For 11 crystals with the spinel structure, we worked out the density and volume per atom. The method was SevenNet-0, and the program was SevenNet. The table shows the values. We did not calculate the mean atomic mass. It comes directly from the formula of each crystal.

| crystal | mean atomic mass (u) | density (g/cm³) | volume per atom (Å³) |
|---|---|---|---|
| MnCr2O4 | 31.85 | 4.66 | 11.3 |
| In2CdO4 | 58.01 | 6.64 | 14.5 |
| MgGa2O4 | 32.54 | 5.00 | 10.8 |
| Ga2CoO4 | 37.48 | 5.74 | 10.8 |
| Cr2CuO4 | 33.08 | 5.10 | 10.8 |
| CaRh2O4 | 44.27 | 5.70 | 12.9 |
| Sc2CdO4 | 38.05 | 4.70 | 13.4 |
| CoNi2O4 | 34.33 | 5.56 | 10.2 |
| Al2CoO4 | 25.27 | 4.29 | 9.8 |
| MnAl2O4 | 24.70 | 4.01 | 10.2 |
| ZnAl2Se4 | 62.18 | 4.71 | 21.9 |

There is a trend in the table. Crystals with a higher mean atomic mass tend to have a larger volume per atom. CoNi2O4 does not fit the trend when compared with MnCr2O4. It has the higher mean atomic mass of the two (34.33 u and 31.85 u). However, its volume per atom is smaller (10.2 Å³ and 11.3 Å³). In the table, the volume per atom ranges from 9.8 Å³ for Al2CoO4 to 21.9 Å³ for ZnAl2Se4. So ZnAl2Se4 has the largest volume per atom and Al2CoO4 the smallest volume per atom.